For this part of the report we calculated the formation energy and lattice parameter a of 7 crystals with the Heusler structure using rev-vdW-DF2 in VASP, and the results are collected in the table. Unlike the other columns, the mean atomic mass is taken from the formula and not from the calculations.

```
crystal  mean atomic mass (u)  formation energy (eV/atom)  a (Å)
LiIn2Sn                 88.82                       -0.09   7.38
LiPd2Sn                 84.62                       -0.65   6.30
FeRu2Sn                 94.17                        0.03   6.19
CoRu2Sn                 94.95                        0.17   6.14
Cu2AgRh                 84.47                        0.13   6.02
ZnCu2Pd                 74.72                       -0.16   5.94
BeFeCo2                 45.68                       -0.17   5.41
```

The largest lattice parameter a we found belongs to LiIn2Sn, at 7.38 Å. The smallest belongs to BeFeCo2, at 5.41 Å. When we compare the lattice parameter a with the mean atomic mass, we see that a larger lattice parameter a usually comes with a higher mean atomic mass. This does not hold for LiIn2Sn and CoRu2Sn, though: the lattice parameter a of LiIn2Sn is larger (7.38 Å compared with 6.14 Å), yet its mean atomic mass is lower than that of CoRu2Sn (88.82 u compared with 94.95 u).